# Density and band gap of crystals of space group P3m1 that contain oxygen

For 14 crystals of space group P3m1 that contain oxygen, the density and band gap were calculated with PBEsol using GPAW 26.7.0, and the results are collected in the table below.

| crystal | density (g/cm³) | band gap (eV) |
|---|---|---|
| CeYO3 | 6.5 | 0.00 |
| VPbCO | 7.6 | 0.00 |
| LaAgSeO | 6.2 | 0.00 |
| HfMoCO | 11.2 | 0.00 |
| BaSnCO | 5.8 | 0.00 |
| CaZn3O4 | 4.8 | 1.03 |
| CaZnO2 | 3.9 | 1.56 |
| LaAlO3 | 5.4 | 2.33 |
| HfSn3O8 | 3.2 | 2.38 |
| RbNaCO3 | 3.0 | 2.97 |
| Ba3SrTaNbO9 | 6.6 | 3.18 |
| HfTi3O8 | 2.4 | 3.49 |
| HfTi2SnO8 | 2.7 | 3.86 |
| ZrSi3O8 | 2.1 | 4.71 |

As a rule, though not without exceptions, the crystals with a higher density are those with a smaller band gap. One departure from the trend involves Ba3SrTaNbO9 and CaZn3O4. The density is 6.6 g/cm³ for Ba3SrTaNbO9 and 4.8 g/cm³ for CaZn3O4, whereas the band gap is 3.18 eV and 1.03 eV respectively, so the band gap of Ba3SrTaNbO9 is larger despite its higher density.

The 4 crystals that contain carbon have a mean band gap of 0.74 eV, against 2.25 eV for the rest. Although the density of CeYO3 (6.5 g/cm³) is close to that of Ba3SrTaNbO9 (6.6 g/cm³), their band gaps differ markedly: 0.00 eV against 3.18 eV. Calculations of this kind do not show whether all of these crystals can be made, and some exist only on paper.